We computed the density of states near the Fermi level, mean nearest-neighbour distance and maximum atomic spin moment of 7 sheets that contain oxygen at the rev-vdW-DF2 level in VASP 6.6.1, and the table gathers the values.

| crystal | form | DOS within 0.2 eV of the Fermi level (states/eV per atom) | mean nearest-neighbour distance (Å) | max. spin moment of an atom (μB) |
|---|---|---|---|---|
| VClO | 2 layers | 0.78 | 2.083 | 1.87 |
| FeClO | single layer | 1.03 | 2.049 | 3.36 |
| NiSO | turned 180°, O over S | 0.91 | 1.891 | 0.64 |
| CuSn3O4 | 2 layers | 0.25 | 2.059 | 0.28 |
| NbFeSe2O2 | 2 layers | 0.60 | 2.136 | 2.64 |
| MnOF | single layer | 0.24 | 1.897 | 3.70 |
| CoO2 | parallel, O over Co | 0.82 | 1.867 | 0.69 |

We find no clear relation between the mean nearest-neighbour distance and the maximum atomic spin moment in this table.